# Calculated change in volume per atom, maximum gap near the Fermi level and maximum atomic spin moment of point defects in crystals that contain calcium

Calculations with PBEsol, carried out in VASP 6.6.1, give the change in volume per atom, maximum gap near the Fermi level and maximum atomic spin moment of the 16 point defects in crystals that contain calcium listed below.

| crystal | crystal structure | defect | change in volume (%) | max. gap near the Fermi level (eV) | max. spin moment of an atom (μB) |
|---|---|---|---|---|---|
| Ca3MnO4 | C2/m | 16.7% Sc, +0.5% biaxial strain in the (010) plane | −1.947 | 0.51 | 4.236 |
| CaMgAsI | Pmm2 | Ge-doped, cell of 32 atoms | 0.015 | 0.52 | 0.270 |
| CaPdF6 | R-3 | Sc-doped, cell of 32 atoms | −1.002 | 1.09 | 0.210 |
| CaIn2O4 | spinel | Ag-doped, cell of 28 atoms | −0.529 | 1.21 | 0.348 |
| CaS | rock salt | 12.5% P | 1.072 | 1.48 | 0.261 |
| CaMgS2 | R-3m | In-doped, cell of 28 atoms | 2.135 | 1.86 | 0.334 |
| CaZrTa2O8 | C2 | W-doped, cell of 24 atoms | −0.015 | 2.72 | 0.673 |
| CaLaAlO4 | I4mm | Zn-doped, cell of 35 atoms | 1.520 | 2.92 | 0.142 |
| CaH2CClO3 | C2/m | La-doped, cell of 32 atoms | 2.307 | 3.15 | 0.113 |
| CaCl2 | fluorite | Te-doped, cell of 48 atoms | 1.847 | 3.18 | 0.362 |
| CaPbF4 | R-3m | Sb-doped, −1% biaxial strain in the (0001) plane, cell of 24 atoms | 0.259 | 3.24 | 0.349 |
| CaTaAlO5 | C2/c | Cd-doped, cell of 32 atoms | 3.689 | 3.46 | 0.201 |
| CaMgSi2O6 | C2/c | Bi-doped, cell of 40 atoms | 6.679 | 3.69 | 0.302 |
| CaMgC2O6 | R-3 | Ga-doped, cell of 40 atoms | 2.813 | 4.62 | 0.152 |
| CaClF | P4/nmm | Rb-doped, cell of 24 atoms | 5.770 | 5.80 | 0.169 |
| CaF2 | I4/mmm | 6.25% O, −2% biaxial strain in the (001) plane | 0.750 | 5.81 | 0.666 |

In most cases, a crystal with a larger change in volume per atom also has a larger maximum gap near the Fermi level. Against this trend, In-doped CaMgS2 has a larger change in volume per atom than Sb-doped CaPbF4 (2.135 % and 0.259 %), but a maximum gap near the Fermi level that is smaller, 1.86 eV as opposed to 3.24 eV. Likewise, La-doped CaH2CClO3 has a larger change in volume per atom than CaF2 with 6.25% O (2.307 % versus 0.750 %), while its maximum gap near the Fermi level is smaller, with 3.15 eV for La-doped CaH2CClO3 against 5.81 eV for CaF2 with 6.25% O. A mean maximum gap near the Fermi level of 3.98 eV is found for the 4 crystals that contain fluorine, compared with 2.44 eV for the others. CaF2 with 6.25% O has the largest maximum gap near the Fermi level in the table, 5.81 eV, and Ca3MnO4 with 16.7% Sc the smallest maximum gap near the Fermi level, 0.51 eV.